We computed longitudinal speed of sound, bulk modulus, transverse speed of sound and density with SevenNet-0 in SevenNet for 16 crystals of space group Amm2 that contain germanium, and the table gives the results.

| crystal | longitudinal speed of sound (km/s) | bulk modulus (GPa) | transverse speed of sound (km/s) | density (g/cm³) |
|---|---|---|---|---|
| Sc2SiGe | 5.688 | 98.07 | 2.62 | 4.222 |
| Li8TiGeO8 | 6.912 | 77.63 | 3.84 | 2.766 |
| SrCa5GeSnO2 | 5.014 | 52.99 | 2.85 | 3.710 |
| NbW4MoSi8Ge4 | 5.388 | 189.10 | 2.50 | 9.142 |
| Si3Ge4Pb | 3.573 | 50.44 | 1.37 | 4.912 |
| MnCu4HgGe2Te8 | 3.290 | 49.93 | 1.38 | 6.015 |
| Ti3Co2PdGe3 | 5.167 | 147.52 | 2.29 | 7.488 |
| Li8GePbO8 | 5.345 | 67.00 | 2.97 | 3.986 |
| SiGe6Pb | 3.380 | 46.91 | 1.43 | 5.401 |
| W2Si3Ge | 5.110 | 191.91 | 2.36 | 10.277 |
| La2SiGe | 3.862 | 60.56 | 1.88 | 5.948 |
| Sr5CaGeSnO2 | 4.083 | 43.96 | 2.25 | 4.434 |
| MgGeSnO5 | 6.713 | 143.56 | 3.49 | 4.980 |
| Ti3CoPd2Ge3 | 4.817 | 134.04 | 2.09 | 7.702 |
| MnNi2Pd3Ge3 | 3.949 | 115.32 | 1.50 | 9.153 |
| MgZnGe4O10 | 7.049 | 166.02 | 3.56 | 5.058 |

There is a clear tendency in the table for a higher longitudinal speed of sound to come with a higher transverse speed of sound. Look at Sc2SiGe and Li8GePbO8 to see that the rule is not strict: Sc2SiGe has a higher longitudinal speed of sound (5.688 km/s against 5.345 km/s), but a lower transverse speed of sound (2.62 km/s against 2.97 km/s).